Here you'll find 13 crystals of space group R3m that contain phosphorus. For each, the longitudinal speed of sound, bulk modulus and minimum optical phonon frequency were calculated with PET-OMAD-S in UPET 0.3.1.

```
crystal      longitudinal speed of sound (km/s)  bulk modulus (GPa)  min. optical phonon at Γ (cm⁻¹)
In5Sb4P                                    3.58                  44                               26
In5SbAsP3                                  4.13                  55                               30
In5As4P                                    4.07                  55                               31
Ga2In5P7                                   4.93                  68                               32
CdRuBiP                                    3.15                  72                               32
Ga7As5P2                                   4.87                  67                               33
Al3In2As2P3                                5.36                  69                               36
ScCdPS                                     4.59                  64                               37
B5Sb2P3                                    7.50                 134                               70
B5SbAs2P2                                  7.56                 136                               75
AlGa3SbP3                                  5.39                  70                               76
GaSbP6                                     4.84                  53                               86
AlB3As2P2                                  7.61                 118                               87
```

In most cases, the crystals with a higher minimum optical phonon frequency also show a higher longitudinal speed of sound. Compare ScCdPS with Ga2In5P7. Although the minimum optical phonon frequency of ScCdPS is higher (37 cm⁻¹ against 32 cm⁻¹), its longitudinal speed of sound is lower, at 4.59 km/s against 4.93 km/s. GaSbP6 and Al3In2As2P3 also go against the trend. GaSbP6 has the higher minimum optical phonon frequency (86 cm⁻¹ against 36 cm⁻¹), yet its longitudinal speed of sound is lower (4.84 km/s against 5.36 km/s). Among these, AlB3As2P2 has the highest longitudinal speed of sound (7.61 km/s) and CdRuBiP has the lowest longitudinal speed of sound (3.15 km/s).